The following table gives density, formation energy and mean nearest-neighbour distance for 20 crystals of three elements. These are calculated values, obtained with VASP 6.6.1 at the PBEsol level. The mean atomic mass is not a calculated result: it follows directly from the chemical formula.

```
crystal          structure  mean atomic mass (u)  density (g/cm³)  formation energy (eV/atom)  mean nearest-neighbour distance (Å)
CaZrIr4               Pmma                150.03           14.590                     -0.5654                               2.7064
FeCo2Pt               P2/m                 92.20           12.742                     -0.0341                               2.5561
Pt2WSi3             Pmc2_1                109.71           12.486                     -0.6146                               2.4381
InPd2Bi             Pmn2_1                134.16           11.428                     -0.3973                               2.7658
Co3Cu4Pt              P3m1                 78.26           11.119                      0.0804                               2.4820
MgAu2P                Cmcm                112.30           10.433                     -0.2331                               2.5852
Cu2PdSn             Pmn2_1                 88.06           10.104                     -0.2321                               2.6725
TaNbO4                Cmmm                 56.31            8.008                     -2.6718                               2.0127
Au2SnSe3              Imm2                124.93            7.805                     -0.0666                               2.5420
Al6CuRu5              Cmmm                 60.90            7.673                     -0.6218                               2.5502
TaFeO4              P2_1/c                 50.13            7.482                     -2.1573                               1.9801
TaNbSi4               Amm2                 64.37            7.247                     -0.4275                               2.5120
BiSbSe3               C2/m                113.53            7.008                     -0.0027                               2.6963
CdTiO3    cubic perovskite                 41.65            6.106                     -2.1656                               2.0792
ZnNiO2                P3m1                 39.02            5.760                     -0.9583                               1.9330
Ga3InSb4             I-42m                101.38            5.611                     -0.1002                               2.6713
GaSbAs2                 Pm                 85.33            5.291                      0.0204                               2.5200
In5As2P3                Cm                 81.69            5.121                     -0.1961                               2.5629
ScB4As5                R3m                 46.28            4.989                     -0.0316                               2.1250
Zn3NCl3              Pm-3m                 45.21            4.768                     -0.3421                               2.3973
```

The largest mean nearest-neighbour distance belongs to InPd2Bi (2.7658 Å) and the smallest to ZnNiO2 (1.9330 Å). The data suggest that the mean nearest-neighbour distance is generally larger for crystals with a higher mean atomic mass. Compare Au2SnSe3 with Cu2PdSn: mean atomic mass 124.93 u against 88.06 u, mean nearest-neighbour distance 2.5420 Å against 2.6725 Å. Here the higher mean atomic mass comes with a smaller mean nearest-neighbour distance, contrary to the tendency.